**Worked example: volume per atom and density of crystals of two elements**

The volume per atom and density of 11 crystals of two elements appear in the table that follows. They come from calculations with revPBE+D4, carried out in GPAW 26.7.0. The mean atomic mass is simply worked out from the formula, and so stands apart from the calculated values.

```
crystal            volume per atom (Å³)  mean atomic mass (u)  density (g/cm³)
GaF (zinc blende)                 22.09                  44.4             3.33
SnS2 (CdI2 type)                  21.76                  60.9             4.65
ScAs (rock salt)                  19.82                  59.9             5.02
YN (zinc blende)                  17.77                  51.5             4.81
MnS (zinc blende)                 14.79                  43.5             4.88
ZrC (rock salt)                   12.77                  51.6             6.71
GaN (wurtzite)                    11.67                  41.9             5.96
Co2As (P-6m2)                     11.67                  64.3             9.14
CuO (P4_2/mmc)                    11.02                  39.8             5.99
TiC (rock salt)                    9.94                  29.9             5.00
NbB2 (P6/mmm)                      8.89                  38.2             7.13
```

Crystals with a higher density tend, on the whole, to have a smaller volume per atom. Compare ZrC with TiC: ZrC has the higher density, 6.71 g/cm³ as against 5.00 g/cm³, and yet its volume per atom (12.77 Å³) is larger than that of TiC (9.94 Å³). Even with its larger volume per atom, ZrC is denser than TiC. This is explained entirely by the mean atomic mass, 51.6 u for ZrC compared with 29.9 u for TiC, because density equals mean atomic mass over volume per atom. Likewise, ScAs has a higher density than MnS (5.02 g/cm³ and 4.88 g/cm³ respectively), while its volume per atom is larger (19.82 Å³ and 14.79 Å³).